Table of maximum gap near the Fermi level and maximum atomic spin moment for point defects in crystals that contain titanium

For 9 point defects in crystals that contain titanium, we calculated the maximum gap near the Fermi level and maximum atomic spin moment with PBE in SIESTA 5.4.2, and the results are listed in the table. Before these calculations, the structures had been relaxed with PBEsol, which is not the method used for the values here.

| crystal | crystal structure | defect | max. gap near the Fermi level (eV) | max. spin moment of an atom (μB) |
|---|---|---|---|---|
| Ti2FeCuO6 | R3 | Ta-doped, cell of 40 atoms | 0.2 | 3.790 |
| MgTi2CdO6 | R3 | Ta-doped, cell of 40 atoms | 3.2 | 0.134 |
| CaTiO3 | cubic perovskite | Ti-on-Ca antisite, cell of 40 atoms | 1.7 | 1.576 |
| TiPtSn | half-Heusler | Ti vacancy, cell of 23 atoms | 0.6 | 0.002 |
| TiSiC2 | P3m1 | Nb-doped, cell of 48 atoms | 0.9 | 0.093 |
| SrLiTiH6 | F-43m | Li vacancy, cell of 35 atoms | 1.3 | 0.640 |
| Ti2CdSnO6 | R3 | V-doped, cell of 40 atoms | 0.8 | 2.319 |
| ZrTiO4 | P2/c | Ti vacancy, cell of 35 atoms | 2.2 | 0.709 |
| Ba4Ti2PtO10 | Cmce | H interstitial, cell of 35 atoms | 0.7 | 0.524 |

Of all the crystals listed, Ta-doped Ti2FeCuO6 has the largest maximum atomic spin moment (3.790 μB) and the Ti vacancy in TiPtSn the smallest (0.002 μB). Sorting the table by maximum gap near the Fermi level does not put the maximum atomic spin moment in any recognisable order. The 6 crystals that contain oxygen have a mean maximum atomic spin moment of 1.509 μB. For the others the mean is 0.245 μB.